### Formation energy and mean nearest-neighbour distance of crystals that contain platinum

For 13 crystals that contain platinum we calculated the formation energy and mean nearest-neighbour distance with PET-OMat-S, using UPET, and the results are collected in the following table.

```
crystal,structure,formation energy (eV/atom),mean nearest-neighbour distance (Å)
Ni3Pt,Cmmm,-0.0460,2.573
Fe2Ni9Pt,P-3m1,-0.0717,2.489
MnCoNi5Pt,Immm,-0.0940,2.505
FeCoPt2,P4/mmm,-0.1917,2.679
CrFePt2P2,P-62m,-0.2733,2.318
VPt3,I4/mmm,-0.4643,2.745
PdPt3Ge4,Pm,-0.4673,2.512
Co2Ni9Pt,P-3m1,-0.0092,2.480
Pd2Pt,I4/mmm,-0.0303,2.787
Ni3PtGe4,P4/mmm,-0.0716,2.598
Mn6NiPt5,Pmmm,-0.3141,2.658
Pt2Rh,CdI2 type,-0.0088,2.740
CoNiPtW,Pmmm,-0.0439,2.596
```

Pd2Pt has the largest mean nearest-neighbour distance here, 2.787 Å, while CrFePt2P2 has the smallest mean nearest-neighbour distance, 2.318 Å. We see no clear link between the mean nearest-neighbour distance and the formation energy among these crystals. A similar mean nearest-neighbour distance does not mean a similar formation energy: MnCoNi5Pt has 2.505 Å and PdPt3Ge4 has 2.512 Å, but their formation energies are -0.0940 eV/atom and -0.4673 eV/atom.